Here, 12 crystals of space group Pmc2_1 are listed with their density, shear modulus and bulk modulus. Each value was computed with SevenNet-l3i5 in SevenNet 0.13.0.

```
crystal     density (g/cm³)  shear modulus (GPa)  bulk modulus (GPa)
La4Se3SO2              5.61                   18                  55
MnCrAs2                7.28                   54                  98
PdPtSiGe              10.42                   31                 139
ScNbSiGe               5.76                   58                 144
PdPtGe2               11.02                   25                 121
Pt4SiGe               15.71                   16                 165
Ni2SiGe                7.07                   49                 164
Cu2ICl                 5.05                   12                  44
TaIr2MoSi2            13.49                   58                 229
Ru2AsP                 8.59                   41                 143
CoPdSi2                6.83                   42                 158
Cu2IBr                 5.39                   11                  39
```

Crystals with a higher density tend to have a higher bulk modulus as well. This is a general trend and not a strict rule. Comparing PdPtGe2 and Ni2SiGe shows an exception. The density is higher for PdPtGe2 (11.02 g/cm³) than for Ni2SiGe (7.07 g/cm³). The bulk modulus, however, is lower for PdPtGe2 (121 GPa) than for Ni2SiGe (164 GPa). The mean density differs between two groups. It is 12.38 g/cm³ for the 3 crystals that contain platinum. It is 7.23 g/cm³ for the others. Some of these crystals exist only on paper. Calculations like ours cannot show whether all of them can be made.